The table holds 7 crystals of space group P4/nmm with their maximum zone-centre phonon frequency without LO shift, electronic permittivity and static permittivity, all calculated with PBEsol using VASP.

| crystal | max. phonon at Γ, no LO shift (cm⁻¹) | electronic relative permittivity | static relative permittivity |
|---|---|---|---|
| KLaTiO4 | 862 | 4.553 | 25.3 |
| CsAgCl2 | 229 | 3.352 | 8.5 |
| CsLiCl2 | 385 | 2.753 | 7.5 |
| CaBrF | 346 | 3.345 | 8.6 |
| CsLaMoO5 | 869 | 3.596 | 11.3 |
| SrCaF4 | 405 | 2.300 | 7.8 |
| NbNO5 | 1032 | 5.643 | 38.2 |

The maximum zone-centre phonon frequency without LO shift of NbNO5, 1032 cm⁻¹, is the highest maximum zone-centre phonon frequency without LO shift here, while that of CsAgCl2, 229 cm⁻¹, is the lowest maximum zone-centre phonon frequency without LO shift. Crystals with a higher maximum zone-centre phonon frequency without LO shift mostly have a higher static permittivity as well, though not in every case.

One exception is CsLiCl2: its maximum zone-centre phonon frequency without LO shift is higher than that of CsAgCl2 (385 cm⁻¹ against 229 cm⁻¹), yet its static permittivity is lower (7.5 against 8.5). Similar maximum zone-centre phonon frequency without LO shift, different static permittivity: KLaTiO4 has 862 cm⁻¹ and 25.3, CsLaMoO5 has 869 cm⁻¹ and 11.3. Averaged over the 3 crystals that contain oxygen, the maximum zone-centre phonon frequency without LO shift is 921 cm⁻¹. For the rest it is 341 cm⁻¹.